**Table of layer spacing, band gap, energy above the bulk and mean nearest-neighbour distance for sheets that contain selenium**

For 17 sheets that contain selenium, the table gives the layer spacing, band gap, energy above the bulk and mean nearest-neighbour distance as calculated with r2SCAN+D3(BJ)-ATM. The calculations were run in the unnamed code.

| crystal | form | layer spacing (Å) | band gap (eV) | energy above the bulk (J/m²) | mean nearest-neighbour distance (Å) |
|---|---|---|---|---|---|
| PtTeSe | 3 layers | 5.2554 | 0.00 | 0.467 | 2.60 |
| NbMoSe4 | 2 layers | 6.4165 | 0.00 | 0.384 | 2.55 |
| WSeS | 3 layers | 6.4667 | 1.01 | 0.373 | 2.45 |
| Nb2PdSe2S4 | 2 layers | 6.0224 | 0.00 | 0.342 | 2.43 |
| HfTaSe4 | 2 layers | 6.2800 | 0.00 | 0.335 | 2.61 |
| WMoSe4 | 3 layers | 6.5995 | 1.26 | 0.331 | 2.53 |
| MoSeS | 2 layers | 6.4957 | 1.33 | 0.312 | 2.44 |
| ZrHf2Se6 | 2 layers | 6.2493 | 0.85 | 0.281 | 2.67 |
| TiSnSe2S2 | 2 layers | 6.0699 | 0.00 | 0.271 | 2.51 |
| Bi2Sb2Te3Se3 | 3 layers | 10.1801 | 0.58 | 0.258 | 2.91 |
| Sn4Se7S | 2 layers | 6.2506 | 1.03 | 0.255 | 2.67 |
| Sn4Se5S3 | 2 layers | 6.1987 | 1.11 | 0.252 | 2.63 |
| Sn2SeS3 | 4 layers | 6.0754 | 1.07 | 0.235 | 2.59 |
| Ga2TeSe | 2 layers | 8.3201 | 1.37 | 0.222 | 2.50 |
| InSe | 2 layers | 8.5201 | 1.52 | 0.216 | 2.64 |
| GaSe | 2 layers | 8.0933 | 2.06 | 0.215 | 2.44 |
| Al2GaInTeSe3 | 4 layers | 8.4391 | 1.23 | 0.209 | 2.49 |

Of the crystals in the table, PtTeSe has the highest energy above the bulk, at 0.467 J/m², and Al2GaInTeSe3 has the lowest, at 0.209 J/m². Across most of the table, the crystals with a higher energy above the bulk are the ones with a smaller band gap.

TiSnSe2S2 and WSeS are one counterexample. The energy above the bulk of WSeS (0.373 J/m²) is higher than that of TiSnSe2S2 (0.271 J/m²), but the band gap of WSeS (1.01 eV) is larger than that of TiSnSe2S2 (0.00 eV). The crystals HfTaSe4 and WMoSe4 have nearly the same energy above the bulk, 0.335 J/m² and 0.331 J/m², but clearly different values of the band gap, 0.00 eV and 1.26 eV. Taken together, the 3 crystals in the table that contain gallium have a mean energy above the bulk of 0.215 J/m². For the other crystals, the mean is 0.308 J/m².